Calculated net spin moment per atom and density of states near the Fermi level of films that contain platinum

We calculated the net spin moment per atom and density of states near the Fermi level of 12 films that contain platinum with PBEsol, using GPAW 26.7.0. The values are collected below. Structures come from an earlier relaxation with PBE.

| crystal | crystal structure | film | net moment per atom (μB) | DOS within 0.2 eV of the Fermi level (states/eV per atom) |
|---|---|---|---|---|
| Ti4PtSi3(001) | – | 10 Å, Pt at the surface | 0.00 | 0.985 |
| PdPtRh(0001) | – | 14 Å, Pt at the surface | 0.00 | 2.057 |
| Pd2Pt2Ru(100) | – | 8 Å, Ru at the surface | 0.35 | 1.615 |
| Ni3CuPt2(110) | – | 12 Å, Cu at the surface | 0.47 | 1.517 |
| NiPt(110) | – | 12 Å, Pt at the surface | 0.57 | 1.564 |
| AlCo2Pt(110) | – | 8 Å, Pt at the surface | 0.76 | 1.297 |
| Fe3Pt2Os3(111) | – | 9 Å, Os at the surface | 0.91 | 1.083 |
| CoPt(11-20) | R-3m | 5.4 Å | 1.17 | 1.312 |
| FePt(10-10) | R-3m | 3.9 Å | 1.75 | 0.974 |
| Fe3CoPt(0001) | – | 8 Å, Pt at the surface | 2.07 | 0.897 |
| Fe3Co2Pt(100) | P2/m | 6.3 Å | 2.11 | 0.715 |
| Fe3Pt(111) | – | 9 Å, Fe at the surface | 2.20 | 1.218 |

The net spin moment per atom mostly runs against the density of states near the Fermi level. A crystal whose density of states near the Fermi level is higher usually has a smaller net spin moment per atom. An exception appears with CoPt(11-20), whose density of states near the Fermi level of 1.312 states/eV per atom exceeds that of Ti4PtSi3(001) (0.985 states/eV per atom). Its net spin moment per atom, 1.17 μB, is nevertheless larger than that of Ti4PtSi3(001), 0.00 μB. A further case is Fe3Pt(111) against FePt(10-10): density of states near the Fermi level of 1.218 states/eV per atom for Fe3Pt(111) and 0.974 states/eV per atom for FePt(10-10), so Fe3Pt(111) has the higher density of states near the Fermi level, whereas the net spin moment per atom of Fe3Pt(111) is larger (2.20 μB against 1.75 μB). Ti4PtSi3(001) and FePt(10-10) are almost equal in density of states near the Fermi level, 0.985 states/eV per atom and 0.974 states/eV per atom, while the net spin moment per atom is 0.00 μB for Ti4PtSi3(001) and 1.75 μB for FePt(10-10). Crystals that contain iron (5 of them) average 1.81 μB in net spin moment per atom, compared with 0.47 μB for the remaining entries.